Crystals that contain boron: calculated density, mean nearest-neighbour distance and formation energy

What follows is a table of 7 crystals that contain boron with their density, mean nearest-neighbour distance and formation energy. None of the values is measured. All were calculated at the rVV10 level using VASP.

```
crystal    structure  density (g/cm³)  mean nearest-neighbour distance (Å)  formation energy (eV/atom)
CoNi2PtB2       Fmm2             11.0                               2.1759                     -0.1127
AlB5Sb6        P-62m              4.4                               2.2153                      0.8414
CoBN2          P-6m2              3.6                               1.6384                      0.1228
BN          wurtzite              3.4                               1.5721                     -1.2374
AlB2SbN2          Cm              3.4                               1.6682                     -0.1640
InBP2          P-6m2              3.2                               2.2604                      0.9515
MnBN2          P-6m2              3.1                               1.6415                     -0.0325
```

If we compare the mean nearest-neighbour distance with the formation energy, we find that the two rise together for the most part. CoNi2PtB2 does not fit this tendency: its mean nearest-neighbour distance is larger than that of CoBN2 (2.1759 Å against 1.6384 Å), yet its formation energy is lower (-0.1127 eV/atom against 0.1228 eV/atom). The largest mean nearest-neighbour distance in the table belongs to InBP2, at 2.2604 Å, and the smallest to BN, at 1.5721 Å.